**The net spin moments per atom of crystals that contain oxygen**

Using PySCF and PW91, we calculated the net spin moments per atom for 7 crystals that contain oxygen, and the table shows the results. Before these calculations, the structures had been relaxed with PBEsol. Unlike the other properties, the mean atomic mass needs no calculation beyond simple arithmetic, since it comes straight from the formula.

| crystal | structure | net moment per atom (μB) | mean atomic mass (u) |
|---|---|---|---|
| MnAlIn2O6 | P-6m2 | 0.38 | 40.8 |
| MnInO3 | P6_3/mmc | 0.79 | 43.6 |
| CdCoO3 | P4/mmm | 0.48 | 43.9 |
| SrRuO3 | cubic perovskite | 0.28 | 47.3 |
| PrO2 | fluorite | 0.33 | 57.6 |
| PrO2 | rutile | 0.33 | 57.6 |
| RuPbO3 | cubic perovskite | 0.25 | 71.3 |

No crystal in the table exceeds the net spin moment per atom of MnInO3, at 0.79 μB, and none falls below that of RuPbO3, at 0.25 μB. The mean atomic mass generally moves against the net spin moment per atom. Crystals with a larger net spin moment per atom mostly show a lower mean atomic mass, even if not all of them do. Compare PrO2 (fluorite) with SrRuO3. PrO2 (fluorite) has a larger net spin moment per atom, 0.33 μB against 0.28 μB, and still its mean atomic mass, at 57.6 u, is higher than that of SrRuO3, at 47.3 u.